We calculated the minimum direct gaps of 8 crystals that contain hafnium with PBEsol in CP2K 2026.2. The table collects the results. The structures had been relaxed with r2SCAN before these calculations. Unlike the other columns, the mean atomic mass follows directly from the formula.

```
crystal     structure  minimum direct gap (eV)  mean atomic mass (u)
BaSrHf2O6      P4/mmm                     3.97                    68
SrHfAl2O6         R32                     3.81                    42
Zr2HfSiO8        Amm2                     3.65                    43
ZrHfO4         P2_1/c                     3.61                    56
Sr3HfTi2O9      P-3m1                     2.44                    45
Ba3Hf2TiO9     P4/mmm                     2.03                    64
HfWO5              Pm                     1.82                    63
HfSi2C3        Cmc2_1                     0.22                    45
```

Of all entries, BaSrHf2O6 has the largest minimum direct gap and HfSi2C3 the smallest minimum direct gap, with 3.97 eV and 0.22 eV. Across the table, the mean atomic mass gives no clear indication of the minimum direct gap. Crystals that contain strontium (3 in the table) average 3.41 eV in minimum direct gap, the others 2.27 eV.